**Effective electron mass and effective hole mass for a set of crystals that contain boron**

The table below lists the effective electron mass and effective hole mass of 7 crystals that contain boron, as calculated with PBEsol in SIESTA 5.4.2.

| crystal | electron mass (mₑ) | hole mass (mₑ) |
|---|---|---|
| NaBO2 (P2_1/c) | 0.6 | 3.024 |
| Sc2AlB3N6 (P31m) | 1.2 | 1.233 |
| InB5N6 (P31m) | 1.0 | 0.931 |
| InB2N3 (Cmc2_1) | 0.8 | 0.778 |
| AlBPN (Pmc2_1) | 0.5 | 0.369 |
| AlB3P4 (Cm) | 0.4 | 0.329 |
| B2PN (P-4m2) | 0.2 | 0.250 |

The effective electron mass ranges from 0.2 mₑ for B2PN to 1.2 mₑ for Sc2AlB3N6. A general tendency may be observed here: the larger the effective electron mass, the larger, as a rule, the effective hole mass. Consider, as a counterexample, InB5N6 and NaBO2. The effective electron mass is 1.0 mₑ for InB5N6 and 0.6 mₑ for NaBO2, whereas the effective hole mass is 0.931 mₑ and 3.024 mₑ, so the effective hole mass of InB5N6 is smaller despite its larger effective electron mass. The mean effective electron mass is 0.4 mₑ among the 3 crystals that contain phosphorus and 0.9 mₑ among the rest.